Runs in CP2K with PBE gave the work function and maximum atomic spin moment of the 11 films with (11-20) faces listed in the table. Before these runs, the structures had been relaxed using PBEsol.

<table>
<tr><th>crystal</th><th>crystal structure</th><th>film</th><th>work function (eV)</th><th>max. spin moment of an atom (μB)</th></tr>
<tr><td>NiCu(11-20)</td><td>WC type</td><td>7.4 Å</td><td>4.482</td><td>0.612</td></tr>
<tr><td>CrCuS2(11-20)</td><td>R3m</td><td>3.5 Å</td><td>4.666</td><td>3.226</td></tr>
<tr><td>TiCrSb2(11-20)</td><td>P-3m1</td><td>6.1 Å</td><td>4.183</td><td>3.797</td></tr>
<tr><td>SrMn2As2(11-20)</td><td>P-3m1</td><td>5.9 Å</td><td>3.231</td><td>3.180</td></tr>
<tr><td>MnSb(11-20)</td><td>NiAs type</td><td>8.0 Å</td><td>4.188</td><td>3.929</td></tr>
<tr><td>CrTe(11-20)</td><td>NiAs type</td><td>6.1 Å</td><td>4.129</td><td>4.416</td></tr>
<tr><td>CrSb(11-20)</td><td>NiAs type</td><td>3.9 Å</td><td>5.047</td><td>3.667</td></tr>
<tr><td>CrSe(11-20)</td><td>NiAs type</td><td>7.4 Å</td><td>4.120</td><td>4.069</td></tr>
<tr><td>Co3Ge2(11-20)</td><td>P-6m2</td><td>3.9 Å</td><td>4.624</td><td>1.291</td></tr>
<tr><td>NaCrSe2(11-20)</td><td>R-3m</td><td>5.6 Å</td><td>4.029</td><td>3.656</td></tr>
<tr><td>LiCrPBr(11-20)</td><td>P3m1</td><td>3.5 Å</td><td>4.823</td><td>3.475</td></tr>
</table>

Comparing the work function with the maximum atomic spin moment gave no clear pattern for this set. Although the work function was almost equal for CrCuS2(11-20) and Co3Ge2(11-20) (4.666 eV, 4.624 eV), the maximum atomic spin moment was 3.226 μB for CrCuS2(11-20) and 1.291 μB for Co3Ge2(11-20).